Calculated transverse speed of sound and Poisson's ratio for a set of crystals of space group P-3m1 that contain molybdenum

The following table summarizes calculated transverse speed of sound and Poisson's ratio for 12 crystals of space group P-3m1 that contain molybdenum. The calculations employed PET-OMat-S as implemented in UPET.

```
crystal,transverse speed of sound (km/s),Poisson's ratio
CsMo2BiO8,1.630,0.28
NbMoN2,4.751,0.25
AlMoN2,5.435,0.22
ZrHfMoN3,3.040,0.34
Cr4W3MoN8,4.222,0.22
Ti3MoGe2,2.786,0.34
WMoN2,4.185,0.24
Zr2MoN3,3.355,0.34
TaNb3Mo2,1.723,0.43
Ti3Cu2Mo,2.253,0.38
RuMoN2,3.491,0.33
ZrWMo2N4,4.456,0.23
```

A higher transverse speed of sound is, for the most part, accompanied by a lower Poisson's ratio. One departure from the trend concerns ZrHfMoN3 and CsMo2BiO8: the transverse speed of sound of ZrHfMoN3 is higher (3.040 km/s versus 1.630 km/s), yet its Poisson's ratio (0.34) is higher than that of CsMo2BiO8 (0.28).